## Table of computed lattice parameter a and density for crystals with the cubic Laves structure

The following table presents the lattice parameter a and density of 14 crystals with the cubic Laves structure, as calculated with PBE using VASP 6.6.1.

| crystal | a (Å) | density (g/cm³) |
|---|---|---|
| La2Os | 8.5 | 10.1 |
| Sc2Si | 7.9 | 3.2 |
| Hf2Ti | 8.1 | 10.3 |
| Sb2Se | 8.7 | 6.6 |
| MgGe2 | 7.9 | 4.6 |
| Mg2B | 7.7 | 1.7 |
| Ni2N | 6.4 | 6.6 |
| Sn2Br | 9.0 | 5.9 |
| Cd2S | 8.1 | 6.5 |
| Sb2As | 8.7 | 6.5 |
| TaSi2 | 7.0 | 9.4 |
| Cs2B | 10.7 | 3.0 |
| SbAs2 | 8.1 | 6.7 |
| Li2Y | 8.3 | 2.4 |

The density does not follow the lattice parameter a in any recognizable way across the crystals listed. The largest lattice parameter a in the table belongs to Cs2B, with 10.7 Å. The smallest lattice parameter a is that of Ni2N, with 6.4 Å.